## Computed minimum direct gaps of selected crystals that contain antimony

The following table summarises minimum direct gaps for 15 crystals that contain antimony. The values were computed in GPAW at the WC level. Prior to these calculations, the structures had been relaxed with r2SCAN. Mean atomic masses were determined from the formulae and are not outputs of the calculations.

| crystal | mean atomic mass (u) | minimum direct gap (eV) |
|---|---|---|
| TaFeSb (half-Heusler) | 119.52 | 1.5 |
| InAlSb2 (R3m) | 96.33 | 0.3 |
| InAlSb2 (P3m1) | 96.33 | 0.3 |
| AlGaInSb3 (Cm) | 96.13 | 0.2 |
| Al2GaInSb4 (P-4m2) | 90.69 | 0.4 |
| Al2InSb3 (Imm2) | 89.01 | 0.7 |
| CaZrNi2Sb2 (R3m) | 82.03 | 0.8 |
| Al2GaSb3 (I-4m2) | 81.49 | 0.7 |
| Al4InSb4P (I-4) | 74.08 | 1.2 |
| AlIn2SbP2 (Imm2) | 73.39 | 0.2 |
| Ga2SbP (P-4m2) | 73.05 | 0.2 |
| Ga2SbP (Pmm2) | 73.05 | 0.2 |
| B3SbAs2 (P3m1) | 50.67 | 1.6 |
| Al4SbP3 (Cm) | 40.33 | 0.7 |
| AlSbO4 (I-4) | 35.46 | 3.5 |

No consistent tendency linking the minimum direct gap to the mean atomic mass is observed in the table.